For 10 point defects in crystals that contain copper, the distance to the site's neighbours and change in volume per atom were calculated with PBEsol in the unnamed code, and the table gathers the results.

```
crystal,crystal structure,defect,mean distance to neighbours (Å),change in volume (%)
SrCu2S2,I4/mmm,"N-doped, cell of 25 atoms",2.01,-2.16
SrCuO2,P4/mmm,"F-doped, cell of 32 atoms",2.07,0.80
MgCu3Se2S2,P3m1,"Ga-doped, cell of 32 atoms",2.29,-0.78
CuInS2,I-42d,10% Ti,2.37,2.05
CdCu2SiS4,Pmn2_1,"As-doped, cell of 32 atoms",2.39,1.13
Ni3Cu3Sb2,P-4m2,25% Si,2.54,-4.01
In3Cu2Au2Sn,P3m1,25% Ni,2.59,-3.26
Mg2InCuS4,I-42m,"Cl-doped, cell of 32 atoms",2.66,1.64
GaCuTe2,I-42d,10% Ge,2.74,0.74
NbCoCu,Imma,12.5% Mn,2.79,-1.06
```

N-doped SrCu2S2 has the smallest distance to the site's neighbours in the set, 2.01 Å, while that of NbCoCu with 12.5% Mn is the largest, at 2.79 Å. In this table, change in volume per atom and distance to the site's neighbours show no clear relation.